For 13 crystals of space group C222 that contain germanium, the table gives the formation energy, shear modulus, bulk modulus and volume per atom that UPET yields at the PET-OMat-S level.

| crystal | formation energy (eV/atom) | shear modulus (GPa) | bulk modulus (GPa) | volume per atom (Å³) |
|---|---|---|---|---|
| Si2Ge3Sn | 0.066 | 41.30 | 59.9 | 24.32 |
| AuPtGe8 | -0.001 | 24.83 | 73.1 | 19.06 |
| Zr2TaGe6 | -0.443 | 80.66 | 121.8 | 17.69 |
| ZrHf3Si4Ge4 | -0.470 | 83.16 | 122.3 | 17.20 |
| Zr3TiSi4Ge4 | -0.509 | 80.85 | 116.1 | 17.02 |
| TaNb2Ge6 | -0.306 | 92.56 | 145.7 | 16.48 |
| Ti2NbGe6 | -0.390 | 77.62 | 121.8 | 16.27 |
| ZrTiSi3Ge | -0.491 | 85.76 | 120.3 | 15.99 |
| NbMo2Ge6 | -0.169 | 94.31 | 148.8 | 15.80 |
| TaV2Ge6 | -0.173 | 88.85 | 141.0 | 15.42 |
| TiNbSi3Ge | -0.494 | 108.87 | 150.4 | 14.94 |
| Ti2TaVSi4Ge4 | -0.388 | 100.81 | 141.8 | 14.93 |
| Si8GeSnC10 | -0.058 | 163.54 | 191.3 | 11.15 |

A higher shear modulus tends to go with a smaller volume per atom in this set. An exception is ZrHf3Si4Ge4, whose shear modulus of 83.16 GPa is higher than that of Ti2NbGe6 (77.62 GPa), while its volume per atom, 17.20 Å³, is larger than that of Ti2NbGe6, 16.27 Å³.